**Survey of volume per atom and formation energy across crystals of space group P312 that contain nitrogen**

The table below gives the volume per atom and formation energy of 8 crystals of space group P312 that contain nitrogen, calculated with PBEsol in Quantum ESPRESSO 7.5. The mean atomic mass is not a calculated result but follows directly from the chemical formula.

| crystal | mean atomic mass (u) | volume per atom (Å³) | formation energy (eV/atom) |
|---|---|---|---|
| TiMoN2 | 43 | 9.59 | -1.21 |
| HfMoN2 | 76 | 10.67 | -1.13 |
| ZrMoN2 | 54 | 10.83 | -1.11 |
| VMoN2 | 44 | 9.10 | -0.97 |
| V6CN2 | 38 | 10.28 | -0.96 |
| Ta6CN2 | 125 | 13.22 | -0.95 |
| Nb6CN2 | 66 | 13.32 | -0.94 |
| Ta4CN | 125 | 13.29 | -0.88 |

At 13.32 Å³, the volume per atom of Nb6CN2 exceeds that of every other entry, and at 9.10 Å³, the volume per atom of VMoN2 is below all the rest. As a rule, though not without exceptions, the crystals with a larger volume per atom are also those with a higher formation energy.

HfMoN2 and VMoN2 illustrate an exception: the volume per atom of HfMoN2 (10.67 Å³) is larger than that of VMoN2 (9.10 Å³), but the formation energy of HfMoN2 (-1.13 eV/atom) is lower than that of VMoN2 (-0.97 eV/atom). Likewise, ZrMoN2 has a larger volume per atom than V6CN2 (10.83 Å³ and 10.28 Å³ respectively), whereas its formation energy, at -1.11 eV/atom, is lower than that of V6CN2, at -0.96 eV/atom. Moving down the group within the series V6CN2 10.28 Å³, Nb6CN2 13.32 Å³, Ta6CN2 13.22 Å³, the volume per atom goes up at some steps and down at others.